The maximum shift of a host atom, defect formation energy and outward shift of the neighbours of 16 carbon vacancies are tabulated below. I obtained them from calculations with PET-MAD-S 1.6, carried out in UPET.

| crystal | crystal structure | defect | max. shift of a host atom (Å) | defect formation energy (eV) | mean outward shift of neighbours (Å) |
|---|---|---|---|---|---|
| Si4Ge2SnC3 | P3m1 | C vacancy (site 2 of 3), cell of 29 atoms | 1.33 | 1.348 | -0.213 |
| WSiC2 | R3m | C vacancy (3-fold site), cell of 27 atoms | 0.35 | 2.003 | -0.091 |
| Si3Pb2C5 | C2 | C vacancy (site 3 of 3), cell of 29 atoms | 0.27 | 0.409 | 0.252 |
| ScNbC2 | R-3m | C vacancy, −0.5% biaxial strain in the (0001) plane, cell of 27 atoms | 0.18 | 0.101 | 0.129 |
| TiSi4C5 | R3m | C vacancy (site 5 of 5), cell of 39 atoms | 0.13 | 3.895 | 0.095 |
| HfTaC2 | P-6m2 | C vacancy (next to 3 Hf and 2 Ta), cell of 31 atoms | 0.13 | 2.264 | 0.007 |
| Ti3CN2 | I4/mmm | C vacancy, cell of 29 atoms | 0.12 | 1.067 | 0.083 |
| ZrHf3C4 | R-3m | C vacancy (next to 3 Hf and 3 Zr), cell of 31 atoms | 0.09 | 1.364 | 0.083 |
| TiNbCN | I-4m2 | C vacancy (next to 2 Nb and 4 Ti), cell of 31 atoms | 0.08 | 1.174 | 0.060 |
| Ga4C3 | R-3m | C vacancy (4-fold site), cell of 27 atoms | 0.07 | 0.569 | 0.014 |
| ZrNb3C2N2 | P3m1 | C vacancy (next to 3 Nb and 3 Zr), cell of 31 atoms | 0.07 | 1.439 | 0.037 |
| Ti8C5 | R-3m | C vacancy (site 1 of 3), cell of 25 atoms | 0.07 | 0.707 | 0.064 |
| Zr3CN2 | P-3m1 | C vacancy, cell of 23 atoms | 0.07 | 1.870 | 0.066 |
| W2C | Pbcn | C vacancy, cell of 23 atoms | 0.06 | 0.702 | -0.045 |
| ZrHf2CN2 | Imm2 | C vacancy, cell of 29 atoms | 0.06 | 2.063 | 0.048 |
| NbW2Mo2C5 | P3m1 | C vacancy (next to 6 Mo), cell of 39 atoms | 0.05 | 1.806 | 0.029 |

There is no consistent pattern linking defect formation energy to outward shift of the neighbours among these entries. The C vacancy in Si4Ge2SnC3 and the C vacancy in ZrHf3C4 differ little in defect formation energy (1.348 eV versus 1.364 eV) and clearly in outward shift of the neighbours (-0.213 Å versus 0.083 Å).

The defect energies apply to neutral defects and to atoms exchanged with the pure elements.